Band gaps of crystals of four elements

Using optB86b-vdW as implemented in VASP 6.6.1, we obtain the band gaps of 7 crystals of four elements, shown in the table. Before these calculations, the crystal structures are relaxed with HSE06. We take the mean atomic mass from the formula, so it does not depend on the calculations.

| crystal | structure | band gap (eV) | mean atomic mass (u) |
|---|---|---|---|
| Y3Sc2GaN6 | C2/m | 0.471 | 43 |
| Zn3SiGe2P6 | C2 | 0.346 | 46 |
| Sr2ZnAsP | Cmc2_1 | 0.489 | 69 |
| AlAgTeSe | I2_12_12_1 | 1.081 | 85 |
| Zn2AlCuTe4 | Aem2 | 0.848 | 91 |
| Zn2AlCuTe4 | I-42m | 1.030 | 91 |
| ZnInAsTe | R3m | 0.146 | 96 |

The largest band gap belongs to AlAgTeSe, with 1.081 eV. At the other end, the band gap of ZnInAsTe is smallest, with 0.146 eV. Knowing the band gap of a crystal here says little about its mean atomic mass.